### Crystals that contain bismuth and their mean nearest-neighbour distance and band gap

The mean nearest-neighbour distance and band gap shown here for 10 crystals that contain bismuth were obtained by calculation, with HSE06 as the method and the unnamed code as the program. The column for mean atomic mass is determined by the formula alone, not by the calculations.

| crystal | structure | mean atomic mass (u) | mean nearest-neighbour distance (Å) | band gap (eV) |
|---|---|---|---|---|
| SrBi2O6 | P-31m | 66.8 | 2.15 | 2.9 |
| Lu2BiN | P4/nmm | 143.2 | 2.45 | 0.0 |
| YBi3Se2O4 | Amm2 | 93.8 | 2.45 | 2.2 |
| Bi2SO2 | I4/mmm | 96.4 | 2.48 | 1.6 |
| Bi2TeO2 | I4/mmm | 115.5 | 2.55 | 0.3 |
| LiIn2BiSeS | Imm2 | 92.8 | 2.60 | 0.0 |
| AlGa3Bi3As | Pmm2 | 117.3 | 2.66 | 0.0 |
| AlCdBiTe | R3m | 119.0 | 2.73 | 0.6 |
| Lu2BiP | P4/nmm | 147.5 | 2.74 | 0.0 |
| In4Bi3Sb | P-43m | 151.0 | 2.88 | 0.0 |

The largest mean nearest-neighbour distance in the table belongs to In4Bi3Sb, at 2.88 Å, and the smallest to SrBi2O6, at 2.15 Å. The mean nearest-neighbour distance and the mean atomic mass tend to move together. A larger mean nearest-neighbour distance usually comes with a higher mean atomic mass, but not in every case. The tendency does not always hold. For LiIn2BiSeS the mean nearest-neighbour distance is 2.60 Å, for Lu2BiN it is 2.45 Å. The mean atomic mass of LiIn2BiSeS is 92.8 u, which is lower than the 143.2 u of Lu2BiN.